Point defects in crystals that contain nickel compared by defect formation energy and density of states near the Fermi level

Unnamed-code calculations at the r2SCAN level gave the defect formation energy and density of states near the Fermi level of the 9 point defects in crystals that contain nickel listed here.

| crystal | crystal structure | defect | defect formation energy (eV) | DOS within 0.4 eV of the Fermi level (states/eV per atom) |
|---|---|---|---|---|
| TiAl2NiCu4 | Pmmm | Ni-on-Al antisite (next to 2 Al, 8 Cu and 2 Ti), cell of 32 atoms | 0.1 | 0.582 |
| Al6Co3NiRu2 | Pmmm | Al vacancy (next to 6 Al, 4 Co, 2 Ni and 2 Ru), cell of 23 atoms | 3.9 | 0.522 |
| Th2Ni17 | P6_3/mmc | Th vacancy (20-fold site), cell of 37 atoms | 5.6 | 1.096 |
| Al3NiRu | I4mm | Al-on-Ni antisite, cell of 25 atoms | 1.5 | 0.194 |
| MnZnNi6 | P4/mmm | Ni-on-Mn antisite, cell of 32 atoms | 0.9 | 0.775 |
| Ni3PdSi4 | Pm | Si-on-Ni antisite (site 3 of 3), cell of 32 atoms | 2.8 | 0.311 |
| ThNi2 | cubic Laves | Th vacancy, cell of 23 atoms | -1.5 | 0.708 |
| NiPdSi2 | Pmn2_1 | Si vacancy (site 2 of 2), cell of 31 atoms | 0.8 | 0.261 |
| La2CdNiSb4 | P-4m2 | Ni-on-Cd antisite, cell of 32 atoms | 0.0 | 0.557 |

The density of states near the Fermi level ranges from 0.194 states/eV per atom for the Al-on-Ni antisite in Al3NiRu to 1.096 states/eV per atom for the Th vacancy in Th2Ni17. Defect formation energy and density of states near the Fermi level show no clear relation in this table.